### Calculated ionisation energy, minimum direct gap and electron affinity of films that contain oxygen

The table below lists the ionisation energy, minimum direct gap and electron affinity of 8 films that contain oxygen. All values were calculated with TM in VASP 6.6.1. Structural relaxation was done beforehand with HSE06.

```
crystal          crystal structure    film  ionisation energy (eV)  minimum direct gap (eV)  electron affinity (eV)
GaBiTeO6(11-20)               P312  10.4 Å                   6.984                     2.55                     4.6
Ga2O3(010)                    Pbcn   5.0 Å                   6.522                     1.43                     5.1
ScZrTaO6(100)               P4_2nm   7.2 Å                   7.531                     3.59                     4.1
NbGaO4(001)                   P2/c  12.4 Å                   6.846                     2.86                     4.0
HfO2(110)                   P2_1/c   3.6 Å                   6.566                     3.97                     2.7
ZnSiO3(11-20)                  R-3   9.5 Å                   7.124                     3.04                     4.1
CaSnO3(10-11)                  R-3   9.1 Å                   5.027                     2.20                     2.9
SrTa2O6(11-20)               P-31m  10.6 Å                   7.551                     4.25                     3.3
```

- The ionisation energy and the minimum direct gap tend to go together in this table: a higher ionisation energy usually comes with a larger minimum direct gap.
- GaBiTeO6(11-20) and HfO2(110) go against this trend. GaBiTeO6(11-20) has the higher ionisation energy of the two (6.984 eV against 6.566 eV), yet its minimum direct gap (2.55 eV) is smaller than that of HfO2(110) (3.97 eV).
- Ga2O3(010) and HfO2(110) have nearly the same ionisation energy (6.522 eV and 6.566 eV) but clearly different minimum direct gaps: 1.43 eV and 3.97 eV.